Crystals of space group P2/m and their calculated lattice parameter c, lattice parameter b and band gap

The table below lists the lattice parameter c, lattice parameter b and band gap of 8 crystals of space group P2/m, all of which were calculated with optB88-vdW in VASP 6.6.1.

```
crystal,c (Å),b (Å),band gap (eV)
LuYF6,6.7389,3.8908,7.4
LaLuF6,6.9587,4.0109,6.4
GeSnS4,6.2397,3.5906,0.7
GeSnSe2S2,6.3943,3.6867,0.2
AlNiCu2,4.3649,2.7302,0.0
NiPtMo2,4.7491,2.8409,0.0
NiPtRu2,4.6597,2.6947,0.0
SrZn2N2,5.6253,3.4254,0.0
```

On the whole, crystals with a larger lattice parameter b also tend to have a larger band gap, although the trend is not without exceptions. Against this trend, LaLuF6 combines a larger lattice parameter b than LuYF6 (4.0109 Å versus 3.8908 Å) with a band gap that is smaller (6.4 eV versus 7.4 eV).